I have now computed band gap, electron affinity and ionisation energy for 13 films with (11-20) faces with PBE+D4, running VASP 6.6.1, and the results are collected in the following table. All structures were relaxed beforehand with PBEsol, and I kept them fixed for the calculations reported here.

```
crystal            crystal structure    film  band gap (eV)  electron affinity (eV)  ionisation energy (eV)
CaAl2Si2(11-20)                P-3m1   8.3 Å            0.4                   3.499                   3.886
LiInAsCl(11-20)                  R3m   4.2 Å            2.2                   3.178                   5.359
GaAs(11-20)                 wurtzite  10.0 Å            1.2                   3.849                   5.070
In2AsP(11-20)                    R3m  10.6 Å            0.9                   4.070                   4.984
KNaI2(11-20)                    R-3m   4.7 Å            3.6                   1.985                   5.633
GaInAsP(11-20)                  P3m1   6.1 Å            0.8                   4.472                   5.268
GaIn2SbAs2(11-20)               P3m1   8.6 Å            0.9                   3.909                   4.787
SrAl2Si2(11-20)                P-3m1   8.4 Å            0.4                   3.207                   3.637
MgCdSeS(11-20)                   R3m   4.2 Å            2.6                   3.567                   6.203
Cd2SeS(11-20)                    R3m   6.3 Å            1.7                   4.044                   5.704
MgCdTe2(11-20)                   R3m   9.2 Å            2.0                   3.579                   5.553
GaAlAs2(11-20)                  P3m1   8.0 Å            1.4                   3.907                   5.339
ZnS(11-20)                  wurtzite   3.8 Å            3.2                   3.078                   6.263
```

On the whole, a larger band gap is mostly found in the crystals whose ionisation energy is higher. I note an exception in MgCdSeS(11-20) compared with KNaI2(11-20): its ionisation energy is higher (6.203 eV versus 5.633 eV), while its band gap is smaller (2.6 eV versus 3.6 eV).

I also found Cd2SeS(11-20) and LiInAsCl(11-20) to go against the trend. The ionisation energy of Cd2SeS(11-20) is higher, at 5.704 eV compared with 5.359 eV for LiInAsCl(11-20), but its band gap is smaller, at 1.7 eV against 2.2 eV. The ionisation energy of KNaI2(11-20), 5.633 eV, is close to that of MgCdTe2(11-20), 5.553 eV. The band gap is not, since I get 3.6 eV and 2.0 eV.